## Computed volume per atom, density of states near the Fermi level and density across crystals of space group P-3m1

Below are 17 crystals of space group P-3m1 with their volume per atom, density of states near the Fermi level and density, as calculated in SIESTA with WC.

<table>
<tr><th>crystal</th><th>volume per atom (Å³)</th><th>DOS within 0.2 eV of the Fermi level (states/eV per atom)</th><th>density (g/cm³)</th></tr>
<tr><td>HfTa2C3</td><td>11.399</td><td>0.265</td><td>13.99</td></tr>
<tr><td>WMoN2</td><td>9.962</td><td>0.439</td><td>12.83</td></tr>
<tr><td>Hf2TiN3</td><td>10.801</td><td>0.335</td><td>11.45</td></tr>
<tr><td>Au2PtSnO4</td><td>14.932</td><td>0.344</td><td>10.73</td></tr>
<tr><td>Ta2NbGe3</td><td>17.833</td><td>0.661</td><td>10.44</td></tr>
<tr><td>NbMoN2</td><td>10.281</td><td>0.391</td><td>8.76</td></tr>
<tr><td>InPdSn2</td><td>24.137</td><td>0.408</td><td>7.89</td></tr>
<tr><td>Cr4Sn2CN</td><td>12.696</td><td>0.712</td><td>7.71</td></tr>
<tr><td>Zr4Sn2CN</td><td>17.422</td><td>0.407</td><td>7.49</td></tr>
<tr><td>Cd3TeSe2</td><td>23.628</td><td>0.214</td><td>7.29</td></tr>
<tr><td>Zr2TiN3</td><td>11.086</td><td>0.338</td><td>6.80</td></tr>
<tr><td>Ti2MoN3</td><td>9.571</td><td>0.513</td><td>6.76</td></tr>
<tr><td>Al3Pd2</td><td>16.039</td><td>0.244</td><td>6.08</td></tr>
<tr><td>TiAgS2</td><td>16.861</td><td>0.617</td><td>5.41</td></tr>
<tr><td>Al3Co2</td><td>13.472</td><td>0.790</td><td>4.90</td></tr>
<tr><td>TiCrAlC</td><td>12.252</td><td>0.471</td><td>4.70</td></tr>
<tr><td>Zn2Al3</td><td>17.172</td><td>0.421</td><td>4.09</td></tr>
</table>

There is no clear pattern linking the volume per atom to the density in this table. For reference, density equals mean atomic mass over volume per atom. If the mass is in u and the volume in Å³, a factor of 1.6605 converts the result to g/cm³.

Averaged over the 3 crystals that contain molybdenum, the volume per atom is 9.938 Å³. For the rest it is 15.695 Å³. The largest volume per atom in the table belongs to InPdSn2 (24.137 Å³), the smallest volume per atom to Ti2MoN3 (9.571 Å³).